**Films with (101) faces and their calculated surface energy and maximum atomic spin moment**

The table below lists the surface energy and maximum atomic spin moment of 10 films with (101) faces, calculated with PBEsol in GPAW 26.7.0.

<table>
<tr><th>crystal</th><th>crystal structure</th><th>film</th><th>surface energy (J/m²)</th><th>max. spin moment of an atom (μB)</th></tr>
<tr><td>FePt(101)</td><td>P4/mmm</td><td>10.9 Å</td><td>2.115</td><td>2.9</td></tr>
<tr><td>MnSn2(101)</td><td>I4/mcm</td><td>6.2 Å</td><td>1.006</td><td>2.7</td></tr>
<tr><td>CrSb2(101)</td><td>I4/mcm</td><td>8.5 Å</td><td>0.824</td><td>2.6</td></tr>
<tr><td>Fe2B(101)</td><td>I4/mcm</td><td>8.0 Å</td><td>3.119</td><td>2.4</td></tr>
<tr><td>RbFe2As2(101)</td><td>I4/mmm</td><td>7.2 Å</td><td>0.969</td><td>2.1</td></tr>
<tr><td>FeSn2(101)</td><td>I4/mcm</td><td>6.1 Å</td><td>0.964</td><td>2.0</td></tr>
<tr><td>FeGe2(101)</td><td>I4/mcm</td><td>5.6 Å</td><td>1.331</td><td>1.5</td></tr>
<tr><td>Co2B(101)</td><td>I4/mcm</td><td>7.9 Å</td><td>3.144</td><td>1.2</td></tr>
<tr><td>SrCo2P2(101)</td><td>I4/mmm</td><td>3.5 Å</td><td>1.399</td><td>0.6</td></tr>
<tr><td>LaCo2As2(101)</td><td>I4/mmm</td><td>3.7 Å</td><td>1.228</td><td>0.4</td></tr>
</table>

The surface energy ranges from 0.824 J/m² for CrSb2(101) to 3.144 J/m² for Co2B(101). In this set of crystals, the maximum atomic spin moment and the surface energy do not appear to be related in any clear way.